The table below gives calculated mean nearest-neighbour distances for 9 crystals that contain calcium, obtained with rev-vdW-DF2 as implemented in Quantum ESPRESSO 7.5. Unlike the other columns, the mean atomic mass comes straight from the composition and involves no calculation of the crystal.

| crystal | structure | mean atomic mass (u) | mean nearest-neighbour distance (Å) |
|---|---|---|---|
| CaPb2I6 | P3m1 | 135.1 | 3.21 |
| CaZnGeBi2 | P-6m2 | 119.2 | 2.82 |
| Ca2Bi2Se5 | P-3m1 | 99.2 | 2.91 |
| CaZnGeSb2 | P-6m2 | 84.3 | 2.79 |
| SrCaBr4 | P4/nmm | 74.6 | 2.90 |
| CaZnGeAs2 | P-6m2 | 65.6 | 2.62 |
| Ca3SnCl8 | P3m1 | 43.5 | 2.78 |
| CaCl2 | R-3m | 37.0 | 2.75 |
| Ca2SO | P-4m2 | 32.1 | 2.63 |

CaPb2I6 has the largest mean nearest-neighbour distance of all entries, at 3.21 Å. At the other end is CaZnGeAs2, with 2.62 Å. Crystals with a higher mean atomic mass generally also have a larger mean nearest-neighbour distance, although the pattern is not without exceptions.

CaZnGeAs2 and CaCl2 go against this tendency. The mean atomic mass of CaZnGeAs2 is higher (65.6 u compared with 37.0 u), but its mean nearest-neighbour distance, at 2.62 Å, is smaller than the 2.75 Å of CaCl2. For CaZnGeAs2 2.62 Å, CaZnGeSb2 2.79 Å, CaZnGeBi2 2.82 Å, the mean nearest-neighbour distance increases without interruption as the changing element moves down its group. The calculations say nothing about whether all of these crystals can be made. Some have only ever been proposed in theory.